Using the unnamed code with PBEsol, the elastic constant C13, basal-plane product of resistivity and mean free path, Debye temperature and bulk modulus were calculated for 8 crystals that contain tungsten, and the table below gives the values.

| crystal | structure | C13 (GPa) | basal-plane product of resistivity and mean free path (×10⁻¹⁶ Ω m²) | elastic Debye temperature (K) | bulk modulus (GPa) |
|---|---|---|---|---|---|
| TaWGe4 | P4/mmm | 91 | 15.24 | 454 | 178.14 |
| WMoSi2Ge2 | P4/mmm | 95 | 53.33 | 576 | 205.10 |
| TiTaWC3 | I4mm | 123 | 7.42 | 645 | 331.62 |
| VWC | I-4m2 | 151 | 8.48 | 505 | 249.03 |
| WMo3 | P4/mmm | 182 | 6.58 | 435 | 291.68 |
| TaWMoN3 | R3 | 237 | 7.70 | 589 | 380.41 |
| TaW2N3 | P-6m2 | 263 | 7.19 | 531 | 389.72 |
| WN | WC type | 281 | 5.41 | 515 | 406.00 |

Where the basal-plane product of resistivity and mean free path is larger, the elastic constant C13 is mostly lower. Against this trend, WMoSi2Ge2 has a larger basal-plane product of resistivity and mean free path than TaWGe4 (53.33 ×10⁻¹⁶ Ω m² and 15.24 ×10⁻¹⁶ Ω m²), but an elastic constant C13 that is higher, 95 GPa as opposed to 91 GPa. A mean basal-plane product of resistivity and mean free path of 22.54 ×10⁻¹⁶ Ω m² is found for the 3 crystals that contain molybdenum, compared with 8.75 ×10⁻¹⁶ Ω m² for the others.